Below are shear modulus, mean nearest-neighbour distance and bulk modulus of 7 crystals that contain fluorine. The values come from PET-OMAD-S calculations run in UPET.

```
crystal          shear modulus (GPa)  mean nearest-neighbour distance (Å)  bulk modulus (GPa)
ZrTeO4F2 (Pmmm)                 60.2                                1.988              114.18
Na4H3F (Pm-3m)                  23.9                                2.373               28.76
K4ClF3 (Pm-3m)                  14.2                                2.828               23.70
CsRbF2 (P4/mmm)                 12.7                                2.894               26.34
K4BrF3 (Pm-3m)                  12.9                                2.904               21.51
K4IF3 (Pm-3m)                   11.3                                3.039               19.91
Rb4Br3F (Pm-3m)                  8.3                                3.331               15.25
```

As a rule, the mean nearest-neighbour distance is smaller in crystals whose bulk modulus is higher. An exception: CsRbF2 has a higher bulk modulus than K4ClF3 (26.34 GPa, 23.70 GPa), while its mean nearest-neighbour distance of 2.894 Å is larger than the 2.828 Å of K4ClF3. At the top of the mean nearest-neighbour distance range is Rb4Br3F with 3.331 Å. At the bottom is ZrTeO4F2 with 1.988 Å. In the series K4ClF3 2.828 Å, K4BrF3 2.904 Å, K4IF3 3.039 Å, each step down the group gives a higher value of mean nearest-neighbour distance.